## Calculated Poisson's ratio, bulk modulus, elastic constant C11 and Young's modulus of crystals that contain aluminium

We calculated the Poisson's ratio, bulk modulus, elastic constant C11 and Young's modulus of 9 crystals that contain aluminium with PET-OMat-S, using UPET, and the results are listed below.

<table>
<tr><th>crystal</th><th>Poisson's ratio</th><th>bulk modulus (GPa)</th><th>C11 (GPa)</th><th>Young's modulus (GPa)</th></tr>
<tr><td>AlCu2Ag (P-6m2)</td><td>0.340</td><td>108.7</td><td>154.28</td><td>104.26</td></tr>
<tr><td>Al6CoPtRu4 (P4/mmm)</td><td>0.283</td><td>187.6</td><td>277.35</td><td>244.04</td></tr>
<tr><td>Al5GaN6 (P-6m2)</td><td>0.256</td><td>186.6</td><td>343.45</td><td>273.26</td></tr>
<tr><td>VAlSiC (R3m)</td><td>0.263</td><td>151.7</td><td>245.64</td><td>215.29</td></tr>
<tr><td>Cr2Al (I4/mmm)</td><td>0.142</td><td>106.2</td><td>220.91</td><td>227.84</td></tr>
<tr><td>Al3Ga2As2P3 (R3m)</td><td>0.247</td><td>72.5</td><td>138.89</td><td>110.03</td></tr>
<tr><td>TiAl6W (P4/mmm)</td><td>0.228</td><td>121.2</td><td>187.66</td><td>198.02</td></tr>
<tr><td>Ta5AlC6 (P-3m1)</td><td>0.261</td><td>290.0</td><td>517.73</td><td>416.43</td></tr>
<tr><td>YAlAs2 (P4/mmm)</td><td>0.298</td><td>77.7</td><td>133.25</td><td>93.94</td></tr>
</table>

On the whole, a higher elastic constant C11 goes with a higher bulk modulus in this table. Expect some exceptions. Compare Al5GaN6 with Al6CoPtRu4: Al5GaN6 has a higher elastic constant C11 (343.45 GPa versus 277.35 GPa), and still its bulk modulus of 186.6 GPa is lower than the 187.6 GPa of Al6CoPtRu4. Ta5AlC6 comes out on top in bulk modulus, at 290.0 GPa, while Al3Ga2As2P3 sits at the bottom with 72.5 GPa.